# Results for crystals that contain titanium: density of states near the Fermi level and formation energy

For 12 crystals that contain titanium, the density of states near the Fermi level and formation energy were calculated with PBE using Quantum ESPRESSO 7.5, and the table gives the results.

```
crystal             DOS within 0.2 eV of the Fermi level (states/eV per atom)  formation energy (eV/atom)
Ti2AlAs (Imm2)                                                           0.89                       -0.50
TiNb2CN2 (I4mm)                                                          0.41                       -1.10
Hf2Ti2NbN5 (R3m)                                                         0.37                       -1.57
Ca2TiRuO6 (P4/mmm)                                                       0.34                       -2.40
TiRuO4 (Cmmm)                                                            0.55                       -1.95
LiTiO2 (R3m)                                                             0.40                       -2.56
LiTiPbH6 (F-43m)                                                         0.42                        0.11
TiNbO4 (P-4m2)                                                           0.65                       -2.65
TiZnSbN (P3m1)                                                           0.56                       -0.17
HfTiC2 (Cmmm)                                                            0.26                       -0.06
TiAl2Cu (R3m)                                                            0.60                       -0.08
TiW (P2_1/m)                                                             1.22                       -0.02
```

Of all entries, LiTiPbH6 reaches the highest formation energy (0.11 eV/atom) and TiNbO4 the lowest (-2.65 eV/atom). Sorting by the density of states near the Fermi level leaves the formation energy without a clear pattern. With almost equal densities of states near the Fermi level of 0.55 states/eV per atom and 0.56 states/eV per atom, the crystals TiRuO4 and TiZnSbN still differ in formation energy, at -1.95 eV/atom and -0.17 eV/atom. Of the crystals listed, 4 contain oxygen. Their mean formation energy is -2.39 eV/atom, while that of the others is -0.42 eV/atom.